For 9 crystals that contain germanium, we worked out the formation energy, mean nearest-neighbour distance and density. The method was PET-OMat-S, and the program was UPET 0.3.1. The table shows the values.

```
crystal      structure  formation energy (eV/atom)  mean nearest-neighbour distance (Å)  density (g/cm³)
KAlGe           P4/nmm                     -0.2043                                2.888            2.926
Na2Zn3GeAs4       C222                     -0.2178                                2.718            4.565
Si5GeC2           Cmm2                      0.2888                                2.081            3.209
Ti2SiGe3            C2                     -0.4397                                2.620            6.035
Si2Ge5C          P-42m                      0.2922                                2.227            4.562
Si3Ge5             R3m                      0.0209                                2.425            4.148
HfVSiGe           Pmm2                     -0.2560                                2.567            8.468
TaGe2           P6_222                     -0.2296                                2.679           10.968
Si5Ge2C            I-4                      0.0955                                2.117            3.444
```

In most cases, a higher formation energy goes with a lower density. There may be exceptions. Compare Si2Ge5C with KAlGe. The formation energy is higher for Si2Ge5C (0.2922 eV/atom) than for KAlGe (-0.2043 eV/atom). But the density of Si2Ge5C (4.562 g/cm³) is higher than that of KAlGe (2.926 g/cm³). In the table, the formation energy ranges from -0.4397 eV/atom for Ti2SiGe3 to 0.2922 eV/atom for Si2Ge5C. So Si2Ge5C has the highest formation energy and Ti2SiGe3 the lowest formation energy.